The table holds calculated minimum direct gaps. It covers 12 crystals of two elements. The method is LDA, and the program is PySCF 2.15.1. Geometries were taken from an HSE06 relaxation done beforehand. Mean atomic masses were not calculated by the method. They are taken from the formula.

| crystal | mean atomic mass (u) | minimum direct gap (eV) |
|---|---|---|
| AlN (rock salt) | 20.49 | 5.86 |
| ZnO (wurtzite) | 40.69 | 0.66 |
| SnO2 (rutile) | 50.24 | 0.82 |
| WO3 (ReO3 type) | 57.96 | 1.90 |
| CaSe (CsCl type) | 59.52 | 0.50 |
| HfO2 (P4_2/nmc) | 70.16 | 4.58 |
| SrSe (CsCl type) | 83.30 | 0.98 |
| ZnTe (zinc blende) | 96.49 | 1.07 |
| BaSe (CsCl type) | 108.15 | 1.24 |
| In3Ru (P4_2/mnm) | 111.38 | 0.57 |
| In3Os (P4_2/mnm) | 133.67 | 0.64 |
| Au2S (Pn-3m) | 142.00 | 1.71 |

The mean atomic masses and the minimum direct gaps in this table are not clearly related. In CaSe 0.50 eV, SrSe 0.98 eV, BaSe 1.24 eV, one element goes down its group of the periodic table. The minimum direct gap increases steadily along the series. The minimum direct gap ranges from 0.50 eV for CaSe to 5.86 eV for AlN.